**Calculated band gap and density of crystals of space group Pmm2 that contain phosphorus**

For 18 crystals of space group Pmm2 that contain phosphorus, the band gap and density were obtained from PBEsol calculations carried out with the unnamed code, and the results are collected in the following table. Unlike the other columns, the mean atomic mass is determined by the formula alone and was not calculated.

| crystal | mean atomic mass (u) | band gap (eV) | density (g/cm³) |
|---|---|---|---|
| Ta2WMoP4 | 95.7 | 0.00 | 10.72 |
| Al3GaAsP3 | 39.8 | 1.28 | 3.16 |
| Al2In2P3N | 48.8 | 0.17 | 4.10 |
| GaIn3Sb3P | 101.3 | 0.00 | 5.49 |
| Sr2InPS6 | 51.3 | 0.00 | 3.63 |
| GaIn3P4 | 67.3 | 0.72 | 4.66 |
| Al2In2SbAsP2 | 67.8 | 0.67 | 4.43 |
| In4SbAsP2 | 89.7 | 0.00 | 5.28 |
| Na4Co4As3P | 48.6 | 0.00 | 4.83 |
| In3Sb2P | 103.2 | 0.00 | 5.47 |
| In6Sb5P | 110.7 | 0.00 | 5.58 |
| Al2B4AsP5 | 27.2 | 0.00 | 3.12 |
| Ga3In3Sb2As2P2 | 84.1 | 0.00 | 5.30 |
| TaNb3P4 | 72.9 | 0.00 | 7.58 |
| Ta2NbPSe10 | 91.1 | 0.00 | 6.02 |
| Al3InAsP3 | 45.5 | 1.28 | 3.40 |
| Na4Cr4As3P | 46.3 | 0.00 | 4.17 |
| AlGa3SbP3 | 56.4 | 0.47 | 4.24 |

A higher mean atomic mass is usually accompanied by a higher density in this table. Not every pair follows the trend. In3Sb2P, whose mean atomic mass is higher than that of TaNb3P4 (103.2 u versus 72.9 u), has a density of 5.47 g/cm³, which is lower than the 7.58 g/cm³ found for TaNb3P4. Because each atom of In3Sb2P occupies 31.293 Å³, compared with 15.986 Å³ in TaNb3P4, In3Sb2P is less dense even though its atoms are heavier. Among the crystals in the table, Ta2WMoP4 has the highest density, at 10.72 g/cm³, while Al2B4AsP5 has the lowest, at 3.12 g/cm³. For the 3 crystals that contain tantalum, the density averages 8.11 g/cm³. The other crystals have a mean value of 4.46 g/cm³.